You'll find 13 films that contain tantalum listed below together with their density of states near the Fermi level and surface energy, each calculated with PBEsol using Quantum ESPRESSO.

```
crystal	crystal structure	film	DOS within 0.2 eV of the Fermi level (states/eV per atom)	surface energy (J/m²)
Ta2V(110)	I4/mmm	9.0 Å	1.42	2.6
ScTaPt2(010)	Amm2	5.8 Å	0.51	1.9
TaCu(10-10)	R-3m	4.8 Å	0.87	2.1
Ta2NbN3(010)	Amm2	8.8 Å	0.51	3.4
Ta2N(10-10)	P-31m	4.6 Å	0.72	3.0
TaW(010)	Cmmm	9.1 Å	0.77	3.0
HfTa3(010)	Cmmm	4.7 Å	1.76	2.3
TaSi2(0001)	P6_422	8.7 Å	0.73	2.6
ScTaB2(100)	Pmn2_1	7.8 Å	0.43	2.9
Ta2NbSi6(001)	C222	19.7 Å	0.57	2.7
ZrTaC2(110)	P4/mmm	9.1 Å	0.21	1.7
Ta2WCN2(010)	Amm2	5.8 Å	0.51	3.7
TaAl(110)	P4/mmm	11.9 Å	0.55	2.3
```

The density of states near the Fermi level is highest for HfTa3(010), at 1.76 states/eV per atom, and lowest for ZrTaC2(110), at 0.21 states/eV per atom. Comparing surface energy with density of states near the Fermi level across these crystals, I find no recognisable pattern.